## Crystals that contain lanthanum: calculated maximum zone-centre phonon frequency without LO shift, mean nearest-neighbour distance and minimum direct gap

Below are 15 crystals that contain lanthanum with their maximum zone-centre phonon frequency without LO shift, mean nearest-neighbour distance and minimum direct gap, as calculated using the unnamed code with r2SCAN+D3(BJ)-ATM.

| crystal | structure | max. phonon at Γ, no LO shift (cm⁻¹) | mean nearest-neighbour distance (Å) | minimum direct gap (eV) |
|---|---|---|---|---|
| La2Si2O7 | P2_1/m | 1031 | 1.756 | 5.52 |
| LaLuAl2O6 | P4/mmm | 847 | 1.996 | 4.23 |
| La2YAl3O9 | P-3m1 | 824 | 2.022 | 4.04 |
| Ba2LaTaO6 | R-3 | 790 | 2.180 | 4.31 |
| KLaHf2O6 | P4/mmm | 790 | 2.206 | 4.20 |
| NaLaZr2O6 | Amm2 | 774 | 2.133 | 4.20 |
| LaCuO2 | P6_3/mmc | 715 | 1.954 | 2.76 |
| LaAl2BiO6 | P4/mmm | 715 | 2.034 | 3.81 |
| LaSc2BiO6 | R3 | 686 | 2.127 | 3.41 |
| LaLuSc2O6 | R3 | 672 | 2.106 | 4.91 |
| LaAgO2 | P6_3/mmc | 627 | 2.133 | 3.41 |
| La4S3N2 | Pnnm | 513 | 2.558 | 1.95 |
| La4Te3N2 | Pnnm | 494 | 2.694 | 0.97 |
| LaAgSeO | P3m1 | 295 | 2.458 | 0.30 |
| LaLuSe3 | Pnma | 211 | 2.800 | 2.19 |

Of all entries, La2Si2O7 has the highest maximum zone-centre phonon frequency without LO shift at 1031 cm⁻¹, while LaLuSe3 has the lowest at 211 cm⁻¹. As a general tendency, a higher maximum zone-centre phonon frequency without LO shift goes with a larger minimum direct gap in this table. Compare La2YAl3O9 with LaLuSc2O6. The maximum zone-centre phonon frequency without LO shift of La2YAl3O9 is higher (824 cm⁻¹ against 672 cm⁻¹), yet its minimum direct gap (4.04 eV) is smaller than that of LaLuSc2O6 (4.91 eV). For the 12 entries that contain oxygen, the mean maximum zone-centre phonon frequency without LO shift comes to 730 cm⁻¹. For the rest it is 406 cm⁻¹.